### Linear thermal expansion coefficient at 300 K, density and Debye temperature across crystals of space group P4/mmm

For 10 crystals of space group P4/mmm, the linear thermal expansion coefficient at 300 K, density and Debye temperature were calculated with PET-OMAD-S using UPET, and the results are collected below.

```
crystal	linear thermal expansion at 300 K (×10⁻⁶/K)	density (g/cm³)	elastic Debye temperature (K)
IrRu	7	17.8	520
CaCdO2	12	5.8	465
Mg4SiGe	16	2.6	460
NbAlIr2	8	14.5	387
Ti2PtW	9	12.9	315
CaPbF4	24	5.9	301
CuPt	14	16.2	278
PdPt	10	17.0	249
Hg2Ir	9	15.7	217
K2BrCl	42	2.4	195
```

Of all the crystals listed, IrRu comes out with the highest density (17.8 g/cm³), while K2BrCl has the lowest (2.4 g/cm³). As a rule, the linear thermal expansion coefficient at 300 K goes down as the density goes up, though not in every case. CuPt does not fit this tendency. Its density is higher than that of Ti2PtW (16.2 g/cm³ against 12.9 g/cm³), yet its linear thermal expansion coefficient at 300 K is larger (14 ×10⁻⁶/K against 9 ×10⁻⁶/K). Splitting the table helps here: 3 crystals contain iridium, with a mean density of 16.0 g/cm³, against 9.0 g/cm³ for the others.